Consider the following 17 crystals of space group R-3m that contain fluorine. Their maximum atomic spin moment and band gap on the k-point mesh were calculated using VASP 6.6.1 at the r2SCAN level, and the results are given in the table. It should be borne in mind that the atomic positions and cell shapes come from a prior relaxation with PBE+U. Gaps under 0.1 eV are given as zero. We should add that the mean atomic mass comes from the formula of each crystal rather than from the calculations.

```
crystal,max. spin moment of an atom (μB),gap on the k-point mesh (eV),mean atomic mass (u)
Cs4MnPd3F12,4.42,1.3,56.7
Cs4Mn3HgF12,4.59,1.1,56.3
CrAg5F8,2.88,1.1,53.1
Cs2RbNiF6,1.01,0.0,52.4
Cs4CaNi3F12,1.76,3.3,48.8
Cs4CaFe3F12,3.72,0.0,48.4
Rb2Cr3TlF12,2.86,2.0,42.2
Rb4SrNi3F12,1.75,3.3,41.7
Li2FeAg3F8,4.28,1.6,39.0
Rb4CaFe3F12,3.69,0.0,38.9
K2BaCo2F8,2.70,2.5,37.3
CrCu5F8,2.92,0.6,37.3
Nb4Co3O12F2,2.76,1.8,37.1
Rb2LiFeF6,4.29,2.4,34.8
K2SrMn2F8,4.54,3.1,32.9
Rb2NaV3F12,1.89,0.0,31.9
K4CaFe3F12,3.68,0.0,29.6
```

Setting the band gap on the k-point mesh against the maximum atomic spin moment, we find no consistent pattern in these crystals. Of the crystals listed, 3 contain nickel. Their mean maximum atomic spin moment is 1.51 μB, against 3.52 μB for the others. At one end of the range of maximum atomic spin moments stands Cs4Mn3HgF12, with 4.59 μB. At the other end is Cs2RbNiF6, with 1.01 μB. Where only one element changes, moving down its group, the maximum atomic spin moment increases each time: K4CaFe3F12 3.68 μB, Rb4CaFe3F12 3.69 μB, Cs4CaFe3F12 3.72 μB. Calculations of this sort leave open whether all of these crystals can be made. Some of them exist only on paper.